# Surface energy, work function and mean nearest-neighbour distance in films with (110) faces

The table below lists the surface energy, work function and mean nearest-neighbour distance of 7 films with (110) faces, all calculated with PBEsol in GPAW 26.7.0.

```
crystal     crystal structure    film  surface energy (J/m²)  work function (eV)  mean nearest-neighbour distance (Å)
In4Cu(110)               Ccce   5.4 Å                  0.552                 4.2                                2.643
Ag(110)                   fcc  10.0 Å                  1.190                 4.3                                2.806
Cu(110)                   fcc   6.3 Å                  1.870                 4.4                                2.456
ZrAu2(110)             I4/mmm  12.5 Å                  1.304                 4.4                                2.872
FeNi(110)              P4/mmm  10.5 Å                  2.770                 4.7                                2.454
GaFe3(110)              Fm-3m   8.0 Å                  2.221                 4.8                                2.430
Pd(110)                   fcc   8.2 Å                  2.003                 4.9                                2.675
```

As a rule, though not without exceptions, the crystals whose work function is larger are also those whose surface energy is higher. The comparison of Pd(110) with FeNi(110) runs against this pattern. Although Pd(110) has a larger work function (4.9 eV versus 4.7 eV), its surface energy of 2.003 J/m² is lower than that of FeNi(110) (2.770 J/m²). The highest surface energy in the table belongs to FeNi(110) (2.770 J/m²), while In4Cu(110) has the lowest (0.552 J/m²).